Here we collect mean nearest-neighbour distance, minimum direct gap and density of 16 crystals of space group R3m, each value calculated with LDA using CP2K.

| crystal | mean nearest-neighbour distance (Å) | minimum direct gap (eV) | density (g/cm³) |
|---|---|---|---|
| AlBN2 | 1.630 | 3.971 | 3.435 |
| BAsN2 | 1.697 | 1.305 | 3.986 |
| TiSiC2 | 1.911 | 1.323 | 3.679 |
| MgAlGa3CdO8 | 1.957 | 2.579 | 5.617 |
| Sc2O3 | 2.020 | 3.540 | 3.909 |
| MgZn3S4 | 2.311 | 2.115 | 3.700 |
| Si7Ge | 2.336 | 1.381 | 2.820 |
| Zn4HgSe2S3 | 2.350 | 0.167 | 5.665 |
| GaInS2 | 2.414 | 0.825 | 4.567 |
| Ga3AlAs4 | 2.434 | 0.665 | 5.001 |
| MoAsBr | 2.542 | 0.744 | 7.214 |
| Mg2TeSe | 2.617 | 1.479 | 3.611 |
| Cd4Te3Se | 2.724 | 0.249 | 5.912 |
| Cd2SnPb2S5 | 2.774 | 0.469 | 6.864 |
| GeBi2Te2Se2 | 2.890 | 0.210 | 7.594 |
| ScSbTe3 | 2.898 | 0.600 | 6.181 |

We see a general tendency for a larger minimum direct gap to go with a smaller mean nearest-neighbour distance. MgZn3S4 and BAsN2 do not fit the tendency. With the larger minimum direct gap (2.115 eV against 1.305 eV), MgZn3S4 still has the larger mean nearest-neighbour distance (2.311 Å against 1.697 Å). The mean nearest-neighbour distance spans from 1.630 Å for AlBN2 to 2.898 Å for ScSbTe3.